The table lists 15 crystals of space group P6_3/mmc together with their formation energy, maximum zone-centre phonon frequency without LO shift and minimum optical phonon frequency, as calculated with PBEsol in Quantum ESPRESSO.

```
crystal  formation energy (eV/atom)  max. phonon at Γ, no LO shift (cm⁻¹)  min. optical phonon at Γ (cm⁻¹)
YAgO2                         -2.32                                 655.0                             30.5
AlCuO2                        -2.12                                 837.7                             74.6
AlAuO2                        -1.94                                 778.0                             57.8
GaInO3                        -1.79                                 653.0                             83.2
Ti4AlN3                       -1.66                                 624.1                             69.3
LiNbS2                        -1.43                                 461.3                             61.3
InCuO2                        -1.18                                 716.8                             36.2
LiTaSe2                       -1.05                                 400.7                             40.0
LiTaTe2                       -0.55                                 340.5                             31.9
BaH2                          -0.55                                 955.6                             80.3
LiAuS                         -0.51                                 235.1                            -40.0
LiAuSe                        -0.48                                 226.2                            -61.7
CsHgSb                        -0.40                                 133.7                             26.2
LiAuTe                        -0.40                                 204.3                            -70.3
AlW2N                         -0.12                                 610.4                             16.4
```

The minimum optical phonon frequency is highest for GaInO3 and lowest for LiAuTe, with values of 83.2 cm⁻¹ and -70.3 cm⁻¹. Where the maximum zone-centre phonon frequency without LO shift is higher, the minimum optical phonon frequency is usually higher too. YAgO2 and LiNbS2 go against this. The maximum zone-centre phonon frequency without LO shift of YAgO2 is higher (655.0 cm⁻¹ versus 461.3 cm⁻¹), but its minimum optical phonon frequency, 30.5 cm⁻¹, is lower than the 61.3 cm⁻¹ of LiNbS2. GaInO3 and AlAuO2 break the tendency too, since AlAuO2 reaches the higher maximum zone-centre phonon frequency without LO shift (778.0 cm⁻¹ against 653.0 cm⁻¹) but ends up with the lower minimum optical phonon frequency (57.8 cm⁻¹ against 83.2 cm⁻¹). For the 4 crystals that contain gold, the minimum optical phonon frequency comes to -28.6 cm⁻¹ on average, against 50.0 cm⁻¹ for the remaining ones.

In the table above, a negative frequency stands for an imaginary one. Any imaginary frequency means the structure is not stable in this form.